### Exercise: band gap, mean nearest-neighbour distance, formation energy and density for crystals of space group Fm-3m

The table lists the band gap, mean nearest-neighbour distance, formation energy and density of 8 crystals of space group Fm-3m. All values were calculated with LAK in VASP.

```
crystal    band gap (eV)  mean nearest-neighbour distance (Å)  formation energy (eV/atom)  density (g/cm³)
Ta3Ru               0.00                                2.827                      −0.230           15.371
Ca2ZrHfO6           4.21                                2.221                      −3.522            5.314
Li2TaNbO6           2.55                                2.141                      −2.802            5.151
WMo3                0.00                                2.771                      −0.007           11.955
K2TaNbO6            2.35                                2.174                      −2.959            5.737
Cs2TaNbO6           2.03                                2.247                      −2.629            7.352
Na2TaNbO6           2.52                                2.147                      −2.895            5.533
Ta3Nb               0.00                                2.911                       0.005           13.895
```

The series Li2TaNbO6 2.55 eV, Na2TaNbO6 2.52 eV, K2TaNbO6 2.35 eV changes one element down a group. The band gap decreases at each step. There is a trend. A higher density tends to go with a smaller band gap. Compare Ca2ZrHfO6 and Li2TaNbO6. The density is higher for Ca2ZrHfO6, 5.314 g/cm³ against 5.151 g/cm³. Still, the band gap of Ca2ZrHfO6 is larger, 4.21 eV against 2.55 eV. Take the 5 crystals that contain oxygen. Their band gap is 2.73 eV on average. The remaining crystals average 0.00 eV.